### Calculated Grüneisen parameter, shear modulus and elastic constant C11 of crystals that contain tellurium

For 13 crystals that contain tellurium, the table gives the Grüneisen parameter, shear modulus and elastic constant C11 as calculated with PBEsol in VASP.

| crystal | Grüneisen parameter at 300 K | shear modulus (GPa) | C11 (GPa) |
|---|---|---|---|
| K2Te (antifluorite) | 1.289 | 7 | 24.1 |
| Rb2HgSnTe4 (I-42m) | 1.288 | 8 | 29.8 |
| GaInCdTe4 (I-4) | 0.686 | 16 | 43.2 |
| Mg2TeS (I-42d) | 0.392 | 14 | 57.3 |
| Hg2TeSe (R3m) | 0.534 | 14 | 68.8 |
| MgTe2 (Pa-3) | 1.206 | 23 | 74.2 |
| ZnCu2GeTe4 (I-42m) | 0.932 | 24 | 76.4 |
| MgZnBeTe3 (P3m1) | 0.662 | 20 | 76.8 |
| GePbTeSe (R3m) | 1.328 | 28 | 90.2 |
| Sn3Te2S (P-3m1) | 2.497 | 30 | 90.4 |
| FeTe2 (Pa-3) | 1.615 | 90 | 267.9 |
| IrSbTe (P2_13) | 1.486 | 85 | 280.9 |
| OsTe2 (Pa-3) | 1.524 | 96 | 308.2 |

No crystal here exceeds OsTe2 in elastic constant C11, and none falls below K2Te. On the whole, a higher shear modulus goes with a higher elastic constant C11. GaInCdTe4 and Hg2TeSe go against this tendency: GaInCdTe4 has the higher shear modulus of the two (16 GPa against 14 GPa), yet its elastic constant C11, 43.2 GPa, is lower than that of Hg2TeSe, 68.8 GPa.